### Mean nearest-neighbour distance and surface energy of films with (11-20) faces that contain cobalt

This table covers 17 films with (11-20) faces that contain cobalt. Their mean nearest-neighbour distance and surface energy were calculated with PET-OMat-S using UPET.

| crystal | crystal structure | film | mean nearest-neighbour distance (Å) | surface energy (J/m²) |
|---|---|---|---|---|
| CoAs2O6(11-20) | P-31m | 9.6 Å | 1.8379 | 1.07 |
| CoPtSi4(11-20) | R-3m | 3.9 Å | 2.2965 | 1.28 |
| CoNiSi4(11-20) | R-3m | 3.8 Å | 2.2986 | 1.45 |
| CoNiSi3Ge(11-20) | R3m | 3.9 Å | 2.3096 | 1.28 |
| CoCuSi4(11-20) | R-3m | 7.8 Å | 2.3228 | 1.11 |
| Be2GaCo4Ge(11-20) | R-3m | 7.7 Å | 2.3259 | 1.97 |
| CoNiCu(11-20) | P3m1 | 6.2 Å | 2.3965 | 2.18 |
| FeCo(11-20) | R-3m | 6.3 Å | 2.4120 | 2.45 |
| MnCo(11-20) | WC type | 6.1 Å | 2.4143 | 2.76 |
| Co2Rh(11-20) | CdI2 type | 6.5 Å | 2.4298 | 2.32 |
| MnCoGe(11-20) | P6_3/mmc | 6.0 Å | 2.4412 | 1.56 |
| Ti2Al3Co3(11-20) | R3m | 4.1 Å | 2.4439 | 1.44 |
| Al3CoAu(11-20) | P3m1 | 8.2 Å | 2.4518 | 1.31 |
| CoAg(11-20) | WC type | 5.4 Å | 2.4590 | 1.00 |
| Hf2CoCuGe2(11-20) | R3m | 6.2 Å | 2.4677 | 1.83 |
| Co2RhRu2(11-20) | R3m | 7.8 Å | 2.4818 | 2.43 |
| Y2CoAgBi2(11-20) | R3m | 7.0 Å | 2.7372 | 0.85 |

Across these crystals, mean nearest-neighbour distances and surface energies vary without evident connection. Between Y2CoAgBi2(11-20), at 0.85 J/m², and MnCo(11-20), at 2.76 J/m², lie all other surface energies of the table.